**Computed density and volume per atom across elemental crystals**

Set: 8 elemental crystals. Quantities: density and volume per atom. Source: RPBE calculations in VASP 6.6.1.

\begin{tabular}{lrr}
\hline
crystal & density (g/cm³) & volume per atom (Å³) \\
\hline
Si (bcc) & 3.17 & 14.73 \\
Ge (Pm-3m) & 5.89 & 20.49 \\
B (Pm-3m) & 2.64 & 6.79 \\
Zr (P6/mmm) & 6.40 & 23.67 \\
Te (bcc) & 7.26 & 29.18 \\
Nb (Pm-3n) & 8.17 & 18.89 \\
In (P6/mmm) & 6.52 & 29.24 \\
Lu (P6\_3/mmc) & 9.47 & 30.68 \\
\hline
\end{tabular}

The density is highest for Lu and lowest for B. The two values are 9.47 g/cm³ and 2.64 g/cm³. In most cases, where the density is higher, the volume per atom is larger. The trend fails for Nb against Zr. Density: 8.17 g/cm³ and 6.40 g/cm³. Volume per atom: 18.89 Å³ and 23.67 Å³. The volume per atom of Nb is smaller despite the higher density. Density is the mean atomic mass divided by the volume per atom. With mass in u and volume in Å³, multiplying by 1.6605 gives g/cm³.